## Mean nearest-neighbour distance and density of crystals of space group P4/mmm

The table below covers 17 crystals of space group P4/mmm. The mean nearest-neighbour distance and density in it were calculated with PBE, using VASP. Keep in mind that the mean atomic mass comes from the formula, not from the calculations.

```
crystal     mean nearest-neighbour distance (Å)  density (g/cm³)  mean atomic mass (u)
Sr2AsH                                     2.73            3.902                  62.8
Ba3CaSb2O                                  2.83            3.959                 101.7
BaCa2SbN                                   2.75            4.336                  70.7
LiNiH2                                     1.84            4.354                  16.9
Ba2SeO                                     3.12            5.041                  92.4
CoMoSi4                                    2.36            5.196                  44.5
Ca2ZrHfO6                                  2.22            5.295                  44.6
Sr2MnFeO6                                  2.08            5.555                  38.2
LaCuMo2O6                                  2.13            6.551                  49.0
Ti3SnPb2O9                                 2.14            7.307                  54.7
EuTa2O6                                    2.06            8.038                  67.8
MnFe2Co2Ni                                 2.46            8.103                  57.2
Lu2Ga8Pd                                   2.78            8.219                  92.2
TaNbV2C4                                   2.16            8.559                  53.0
Al2CoIr                                    2.52            9.963                  76.3
MnIn2Ni4Re                                 2.62           10.364                  88.2
CuAgAu2                                    2.76           14.305                 141.3
```

Among these crystals, Ba2SeO has the largest mean nearest-neighbour distance, 3.12 Å, while LiNiH2 has the smallest, 1.84 Å. A crystal with a larger mean nearest-neighbour distance here usually also has a higher mean atomic mass, though it isn't a strict rule.

If you compare CoMoSi4 with EuTa2O6, it goes against the trend. CoMoSi4 has the larger mean nearest-neighbour distance (2.36 Å against 2.06 Å), and still its mean atomic mass (44.5 u) is lower than that of EuTa2O6 (67.8 u). Compare Sr2AsH and CuAgAu2. Their mean nearest-neighbour distance is nearly the same, 2.73 Å and 2.76 Å, but their mean atomic mass differs clearly, 62.8 u against 141.3 u. Calculations of this kind do not show whether all of these crystals can be made, and some of them exist only on paper.